## Computed minimum direct gap and effective electron mass for crystals that contain sodium

Calculated minimum direct gap and effective electron mass for 17 crystals that contain sodium follow. Method: LAK, program: VASP. These calculations start from structures relaxed with r2SCAN. Atomic masses were taken from the formulas. They are not calculation output.

```
crystal             minimum direct gap (eV)  mean atomic mass (u)  electron mass (mₑ)
NaLaZr2O6 (Pmma)                        4.4                 44.03                0.79
NaBiO3 (R3c)                            0.8                 55.99                0.66
NaBrO3 (R3m)                            4.0                 30.18                0.62
RbNaF2 (P4/mmm)                         5.5                 36.61                0.54
NaHSO4 (P2_1/c)                         6.3                 17.15                0.53
NaCaBO3 (C2/c)                          3.9                 20.31                0.52
Na2HgSiO4 (C222_1)                      2.1                 42.33                0.47
NaMgBO3 (C2/c)                          4.8                 17.68                0.47
Na2MgSiO4 (C222_1)                      4.4                 20.30                0.45
NaZnBO3 (C2/c)                          3.9                 24.53                0.45
NaCdBO3 (C2/c)                          2.8                 32.37                0.44
Na2CdSiO4 (C222_1)                      3.1                 31.31                0.44
Na2ZnSiO4 (C222_1)                      4.0                 25.43                0.43
NaSbO3 (Cmcm)                           1.9                 38.55                0.42
NaAuC2N2 (R-3)                          2.0                 45.33                0.30
Na2AgSbBr6 (Fm-3m)                      2.4                 75.50                0.29
Na3LiZn2S4 (Imm2)                       2.5                 33.49                0.28
```

- NaHSO4 has the largest minimum direct gap, 6.3 eV. NaBiO3 has the smallest, 0.8 eV.
- A larger minimum direct gap generally goes with a lower mean atomic mass, though not in every case.
- The tendency does not hold for RbNaF2 and NaCaBO3. Despite a larger minimum direct gap (5.5 eV against 3.9 eV), RbNaF2 has a higher mean atomic mass, 36.61 u against 20.31 u.

Some of these crystals exist only on paper. The calculations do not show which of them can be made.